Density, lattice parameter b and volume per atom across crystals of space group Fmm2 that contain sulfur, computed values

The table below lists the density, lattice parameter b and volume per atom of 9 crystals of space group Fmm2 that contain sulfur, all calculated with r2SCAN in the unnamed code.

| crystal | density (g/cm³) | b (Å) | volume per atom (Å³) |
|---|---|---|---|
| Na3PSe2S2 | 2.9 | 10.5368 | 22.98 |
| K3PSe2S2 | 2.6 | 11.7955 | 29.51 |
| Ag2HgGeSe2S2 | 5.9 | 8.2950 | 24.83 |
| Pb2Se3S | 7.2 | 9.0504 | 26.43 |
| CdCu2SnSe2S2 | 5.3 | 8.0781 | 22.81 |
| CdCu2SnTe2S2 | 5.5 | 8.3553 | 25.46 |
| Cu2HgSiSe2S2 | 5.8 | 7.9612 | 20.84 |
| Li3PSe2S2 | 2.7 | 9.2640 | 21.06 |
| TiZnCu2Se2S2 | 4.7 | 7.7680 | 20.31 |

The volume per atom and the lattice parameter b broadly move together here. Where the volume per atom is larger, the lattice parameter b is mostly larger too. The tendency does not hold for Ag2HgGeSe2S2 and Li3PSe2S2. The volume per atom of Ag2HgGeSe2S2 is larger, 24.83 Å³ compared with 21.06 Å³, but its lattice parameter b, 8.2950 Å, is smaller than that of Li3PSe2S2, 9.2640 Å.

The largest lattice parameter b belongs to K3PSe2S2 (11.7955 Å), the smallest lattice parameter b to TiZnCu2Se2S2 (7.7680 Å). Na3PSe2S2 and CdCu2SnSe2S2 have almost the same volume per atom, 22.98 Å³ and 22.81 Å³, but their lattice parameter b differs clearly, 10.5368 Å against 8.0781 Å.